I used VASP 6.6.1 with BLYP+D4 to calculate the densities for 19 crystals that contain oxygen. The table gives the values I obtained. The mean atomic mass follows from the formula of each crystal and was not obtained from the calculations.

```
crystal         structure  density (g/cm³)  mean atomic mass (u)
HfO2             fluorite            10.68                    70
HfO2               P2_1/c             9.96                    70
BiClO              P4/nmm             7.60                    87
SnO2             fluorite             7.38                    50
SnO2               rutile             6.67                    50
CoO             rock salt             6.54                    37
SnO                P4/nmm             6.15                    67
FeO             rock salt             6.02                    36
Fe2O3                R-3c             6.01                    32
BaZrO3   cubic perovskite             6.01                    55
CuO                  C2/c             5.99                    40
ZrO2             P4_2/nmc             5.90                    41
ZrO2               Pca2_1             5.88                    41
MnO             rock salt             5.56                    35
Sr3SnO              Pm-3m             4.79                    80
MnO2                P-3m1             4.61                    29
Al2O3               P-6m2             3.35                    20
CaO             rock salt             3.33                    28
MgO2                 Pa-3             3.25                    19
```

When I compared the mean atomic mass with the density, a higher mean atomic mass was most of the time linked to a higher density. An example that breaks the pattern is Sr3SnO compared with CoO. Its mean atomic mass (80 u) is higher than that of CoO (37 u), and still its density (4.79 g/cm³) is lower than the 6.54 g/cm³ of CoO.

Although the atoms of Sr3SnO are heavier, it is less dense than CoO because they take up more room, 27.55 Å³ per atom against 9.52 Å³. Since density is the mean atomic mass over the volume per atom, this fully explains the difference. At the top of the range for density is HfO2 (fluorite) with 10.68 g/cm³, and at the bottom is MgO2 with 3.25 g/cm³.